Crystals that contain silver: longitudinal speed of sound and transverse speed of sound

The table below gives the longitudinal speed of sound and transverse speed of sound of 19 crystals that contain silver. All values were obtained from PET-OMat-S calculations carried out in UPET.

| crystal | structure | longitudinal speed of sound (km/s) | transverse speed of sound (km/s) |
|---|---|---|---|
| Ag3Se2 | P-42_1m | 3.15 | 1.2 |
| NiCu2Ag3Sn2 | Amm2 | 3.62 | 1.6 |
| CuAg5Sn2 | Pm | 3.21 | 1.3 |
| Zr2Ti2CuAg | P4mm | 4.66 | 2.2 |
| NiAg3 | P-6m2 | 3.89 | 1.8 |
| Mg5Ag3 | Amm2 | 4.04 | 2.0 |
| Ca3Ag3SbAs2 | P-62m | 4.12 | 2.3 |
| Co2NiAg | P4mm | 4.91 | 2.5 |
| Co3Cu2AgSn2 | Pmm2 | 4.26 | 2.1 |
| Co2Ag | I4/mmm | 4.63 | 2.4 |
| Al3Cu2Ag | P4/mmm | 4.72 | 2.0 |
| AgIrWMo | Pmm2 | 4.95 | 2.5 |
| AgAuPd2 | C2/m | 3.84 | 1.8 |
| AgSe3 | Im-3m | 3.74 | 1.6 |
| NiAg3 | P4/mmm | 3.76 | 1.6 |
| Sc2HfNbAg4 | Pmm2 | 3.94 | 1.8 |
| CdAg2SnTe3S | Cm | 3.14 | 1.5 |
| CuAg2Rh | Cmmm | 4.23 | 2.0 |
| Ag2AuPdSn2 | P4/nmm | 3.11 | 1.2 |

AgIrWMo shows the highest longitudinal speed of sound (4.95 km/s) and Ag2AuPdSn2 the lowest (3.11 km/s). Broadly speaking, the longitudinal speed of sound follows the transverse speed of sound: where one is higher, the other is usually higher. The comparison of Ca3Ag3SbAs2 with Al3Cu2Ag runs counter to this trend. Although Ca3Ag3SbAs2 has the higher transverse speed of sound of the two (2.3 km/s against 2.0 km/s), its longitudinal speed of sound is lower (4.12 km/s against 4.72 km/s). Of the crystals in the table, 3 contain cobalt. Their mean longitudinal speed of sound is 4.60 km/s, whereas the remaining crystals average 3.88 km/s.